### Calculated band gap on the k-point mesh, formation energy, net spin moment per atom and volume per atom for crystals that contain vanadium

For 10 crystals that contain vanadium, the table reports the band gap on the k-point mesh, formation energy, net spin moment per atom and volume per atom. These are calculated values: VASP was used with PBE+U throughout. Gaps under 0.1 eV are given as zero.

| crystal | structure | gap on the k-point mesh (eV) | formation energy (eV/atom) | net moment per atom (μB) | volume per atom (Å³) |
|---|---|---|---|---|---|
| V2Ag2HgO7 | P-42_1m | 1.3 | −1.479 | 0.00 | 17.44 |
| CsV2InO7 | P2/c | 2.5 | −2.266 | 0.00 | 15.12 |
| CsSrVO4 | P2_12_12_1 | 3.9 | −2.737 | 0.00 | 18.97 |
| V4Al6O15 | P1 | 2.0 | −2.907 | 0.00 | 13.63 |
| Na3V4HgO8 | C2/m | 0.7 | −2.095 | 0.06 | 12.33 |
| NaVCuO4 | P4_322 | 0.0 | −1.795 | 0.14 | 11.23 |
| Mg2V3O8 | P31c | 1.8 | −2.684 | 0.23 | 11.06 |
| VAl2O4F | P3_2 | 2.3 | −2.941 | 0.25 | 12.03 |
| SrV2MnO7 | P2_1 | 0.6 | −2.449 | 0.46 | 14.64 |
| MgV3Mn4O12 | R-3 | 0.0 | −2.248 | 1.05 | 10.62 |

Looking at the volume per atom and the net spin moment per atom side by side, one tends to fall as the other rises. SrV2MnO7 and NaVCuO4 go against this tendency. The volume per atom of SrV2MnO7 (14.64 Å³) is larger than that of NaVCuO4 (11.23 Å³), yet its net spin moment per atom (0.46 μB) is larger than the net spin moment per atom of NaVCuO4 (0.14 μB).